Table of effective hole mass and effective electron mass: crystals of space group Pm

The table lists effective hole mass and effective electron mass for 8 crystals of space group Pm. All values were calculated with PW91 in GPAW 26.7.0. Geometries were taken from r2SCAN relaxations done before these calculations.

```
crystal          hole mass (mₑ)  electron mass (mₑ)
AlGaInBP4                 0.259                0.47
TiSn2Pb3O9                0.825                0.43
Ge2Sn6Te2Se5S             0.804                0.35
Mg4Cd4Te5Se3              0.340                0.13
Mg3ZnCd4Te5Se3            0.293                0.11
Mg2Zn2Cd4Te5Se3           0.236                0.09
MgZn3Cd4Te5Se3            0.201                0.08
Zn4Cd4Te5Se3              0.177                0.07
```

0.47 mₑ for AlGaInBP4 is the largest effective electron mass listed. The smallest is 0.07 mₑ, for Zn4Cd4Te5Se3. Crystals with a larger effective hole mass mostly have a larger effective electron mass as well. Against the trend, Ge2Sn6Te2Se5S has a larger effective hole mass than AlGaInBP4, 0.804 mₑ against 0.259 mₑ, and an effective electron mass that is smaller, 0.35 mₑ against 0.47 mₑ. Split the table into the 5 crystals that contain cadmium and the rest. The mean effective electron mass is 0.10 mₑ in the first group and 0.42 mₑ in the second.